This table covers 10 crystals that contain osmium. For each crystal it gives formation energy, Debye temperature, elastic constant C44 and mean nearest-neighbour distance, as calculated with PET-OMat-S in UPET 0.3.1.

```
crystal	structure	formation energy (eV/atom)	elastic Debye temperature (K)	C44 (GPa)	mean nearest-neighbour distance (Å)
Y4MgScOs2	R-3m	-0.06	178.69	15	3.0473
ThOs2	cubic Laves	-0.26	131.44	30	2.8909
LaOs3Sn2	P6/mmm	0.14	251.68	71	2.8161
NiPt2Os	P4/mmm	0.17	329.65	123	2.7112
FeOs2Sn	Heusler	0.39	304.81	91	2.7098
MnGaPtOs	F-43m	-0.19	303.10	111	2.6518
Al2RhOs	Heusler	-0.76	469.13	124	2.6058
LaOs3Si2	P6/mmm	-0.41	317.47	101	2.6041
CsOs2S6	Fd-3m	-0.15	281.63	34	2.4892
Mg4OsN4	P-43m	0.07	516.63	60	2.0887
```

Across this table, knowing the formation energy of a crystal says little about its mean nearest-neighbour distance. The formation energy ranges from −0.76 eV/atom for Al2RhOs to 0.39 eV/atom for FeOs2Sn.